# Point defects in crystals that contain tin: calculated maximum shift of a host atom and density of states near the Fermi level

The table lists the maximum shift of a host atom and density of states near the Fermi level of 14 point defects in crystals that contain tin, calculated with LDA in the unnamed plane-wave code.

```
crystal      crystal structure                                                                                defect  max. shift of a host atom (Å)  DOS within 0.4 eV of the Fermi level (states/eV per atom)
Si3GeSnC3                 P3m1                                             C vacancy (site 1 of 3), cell of 31 atoms                          0.948                                                      0.126
Si3Ge3Sn2C2                R3m                                    Sn-on-Ge antisite (next to 3 Si), cell of 30 atoms                          0.151                                                      0.179
Si3Ge4Sn                  P3m1                                                     Si interstitial, cell of 33 atoms                          1.948                                                      0.144
Cu3Au3Sn2                 Amm2                                                      H interstitial, cell of 33 atoms                          0.539                                                      0.279
GeSn3                     P2/m                                                          Ge vacancy, cell of 31 atoms                          2.100                                                      0.242
SiSn                        Cm                                            Sn vacancy (site 4 of 4), cell of 31 atoms                          2.227                                                      0.202
GeSn3C2                  I-4m2                                                           C vacancy, cell of 29 atoms                          0.542                                                      0.263
Cu2AgSn                 P2_1/m                                                          Ag vacancy, cell of 31 atoms                          0.209                                                      0.262
Cu3Ag3Sn2                 Pmm2  Sn vacancy (site 1 of 2), −0.75% biaxial strain in the (100) plane, cell of 31 atoms                          0.352                                                      0.283
GeSn                 NiAs type                                                     Ge interstitial, cell of 37 atoms                          2.180                                                      0.461
Cu3Au4PdSn4               C2/m                                     Sn-on-Cu antisite (site 1 of 3), cell of 36 atoms                          0.225                                                      0.316
SiSn2C                     R3m                                                     Li interstitial, cell of 29 atoms                          0.160                                                      0.266
Cu3AuSn4                    C2                                                   Sn-on-Au antisite, cell of 32 atoms                          0.169                                                      0.346
Si4GeSn3                 P-43m                                                          Sn vacancy, cell of 31 atoms                          0.618                                                      0.243
```

No clear trend links the maximum shift of a host atom to the density of states near the Fermi level among these crystals. Although the density of states near the Fermi level is nearly equal for the Ge vacancy in GeSn3 and the Sn vacancy in Si4GeSn3 (0.242 states/eV per atom against 0.243 states/eV per atom), their maximum shift of a host atom differs markedly: 2.100 Å against 0.618 Å. The 5 crystals that contain copper have a mean maximum shift of a host atom of 0.299 Å. For the remainder the mean is 1.208 Å.